**The net spin moment per atom, band gap on the k-point mesh and formation energy of crystals that contain magnesium**

Below are calculated net spin moment per atom, band gap on the k-point mesh and formation energy for 10 crystals that contain magnesium. The calculations used PBE+U and ran in VASP 6.6.1. Gaps under 0.1 eV are given as zero.

\begin{tabular}{lrrrr}
\hline
crystal & structure & net moment per atom (μB) & gap on the k-point mesh (eV) & formation energy (eV/atom) \\
\hline
MgCo2F8 & I422 & 0.0 & 2.1 & -2.49 \\
NaMgVO4 & Cmcm & 0.0 & 3.6 & -2.59 \\
GdMg16Al12 & R3m & 0.3 & 0.0 & -0.07 \\
MgV2C4O12 & C2 & 0.2 & 1.7 & -2.13 \\
CaMgFe4O8 & Pmn2\_1 & 0.0 & 2.4 & -2.08 \\
MgCo2O4 & spinel & 0.0 & 2.3 & -1.87 \\
Mg4Ni6SbO12 & P1 & 0.0 & 0.4 & -1.28 \\
Eu2MgGa2 & P4/mbm & 3.1 & 0.0 & -0.33 \\
MgCoAgF6 & P-31c & 0.0 & 0.3 & -2.47 \\
EuMgPb & Pnma & 0.0 & 0.0 & -0.46 \\
\hline
\end{tabular}

- There is a clear trend. A larger band gap on the k-point mesh tends to come with a lower formation energy. A few crystals may break it.
- MgCo2O4 and MgCoAgF6 go against the trend. The band gap on the k-point mesh is 2.3 eV for MgCo2O4 and 0.3 eV for MgCoAgF6. But the formation energy is -1.87 eV/atom for MgCo2O4 and -2.47 eV/atom for MgCoAgF6, so it is higher for MgCo2O4.
- Likewise, compare CaMgFe4O8 with MgCo2F8. The band gap on the k-point mesh is 2.4 eV for CaMgFe4O8 and 2.1 eV for MgCo2F8. The formation energy is -2.08 eV/atom for CaMgFe4O8 and -2.49 eV/atom for MgCo2F8. Here the crystal with the larger band gap on the k-point mesh has the formation energy that is higher.
- At the top for formation energy stands GdMg16Al12, with -0.07 eV/atom. At the bottom stands NaMgVO4, with -2.59 eV/atom.
- The 3 crystals that contain cobalt have a mean formation energy of -2.28 eV/atom. The others average -1.28 eV/atom.